A survey of gap between filled and empty levels and outward shift of the neighbours in point defects in crystals that contain iodine

For 9 point defects in crystals that contain iodine, the gap between filled and empty levels and outward shift of the neighbours were calculated with PBEsol, using GPAW. The results are collected in the table that follows.

```
crystal    crystal structure                                                                       defect  gap between filled and empty levels (eV)  mean outward shift of neighbours (Å)
Cs2SnI5Br               I4mm                                                 Sn vacancy, cell of 35 atoms                                      0.61                                -0.007
BaSrPI                   R3m                                          Sr-on-Ba antisite, cell of 28 atoms                                      1.38                                -0.039
Cs2IBr                I4/mmm  I-on-Br antisite, −0.8% biaxial strain in the (001) plane, cell of 32 atoms                                      4.06                                 0.055
Li2IBr                  P3m1                          Li vacancy (next to 3 Br and 1 I), cell of 35 atoms                                      0.00                                 0.069
CsCaI2Br                Pmmm                                           Br-on-I antisite, cell of 30 atoms                                      3.63                                -0.109
BaI2                   P-62m                                   Ba vacancy (site 1 of 2), cell of 26 atoms                                      0.00                                -0.006
Cu4IBr3                P-43m                                                 Cu vacancy, cell of 31 atoms                                      0.00                                -0.058
BaIF                  P4/nmm                                                  F vacancy, cell of 23 atoms                                      0.55                                 0.052
Cs3I2Br                 Cmmm                    Cs vacancy (next to 4 Br, 6 Cs and 4 I), cell of 23 atoms                                      0.00                                 0.001
```

The outward shift of the neighbours does not appear to follow the gap between filled and empty levels in any recognisable way here. Averaged over the 4 crystals that contain caesium, the gap between filled and empty levels is 2.07 eV. For the remainder, the average is 0.39 eV.